# Computed work function, surface energy, mean nearest-neighbour distance and density of states near the Fermi level for films that contain zirconium

For 8 films that contain zirconium, the work function, surface energy, mean nearest-neighbour distance and density of states near the Fermi level were calculated with PBEsol, using the unnamed plane-wave code. The results are given in the following table.

| crystal | crystal structure | film | work function (eV) | surface energy (J/m²) | mean nearest-neighbour distance (Å) | DOS within 0.2 eV of the Fermi level (states/eV per atom) |
|---|---|---|---|---|---|---|
| ZrHfC2(11-20) | P-6m2 | 8.3 Å | 3.6 | 3.6 | 2.2279 | 0.380 |
| Zr2CN(10-10) | R-3m | 3.8 Å | 2.6 | 2.8 | 2.1345 | 0.386 |
| Zr2AlC(11-20) | P6_3/mmc | 8.2 Å | 3.0 | 2.2 | 2.3131 | 0.742 |
| Zr3Si(100) | P4_2/n | 10.9 Å | 3.6 | 2.1 | 2.7226 | 1.138 |
| Zr4AgAu(110) | P4/mmm | 6.9 Å | 3.8 | 1.9 | 2.8897 | 1.573 |
| ZrO(10-11) | P-62m | 5.2 Å | 3.2 | 1.7 | 2.0914 | 0.595 |
| ZrTi2N2O(110) | I4mm | 8.7 Å | 2.4 | 1.2 | 2.0861 | 0.502 |
| ZrVSe4(010) | Pc | 12.6 Å | 5.2 | 1.0 | 2.5102 | 0.421 |

The work function and the mean nearest-neighbour distance tended to rise together: where the work function was larger, the mean nearest-neighbour distance was usually larger as well. An exception to this tendency was ZrHfC2(11-20): its work function was larger than that of Zr2AlC(11-20) (3.6 eV against 3.0 eV), yet its mean nearest-neighbour distance was smaller (2.2279 Å against 2.3131 Å). The work function was largest for ZrVSe4(010), at 5.2 eV, and smallest for ZrTi2N2O(110), at 2.4 eV.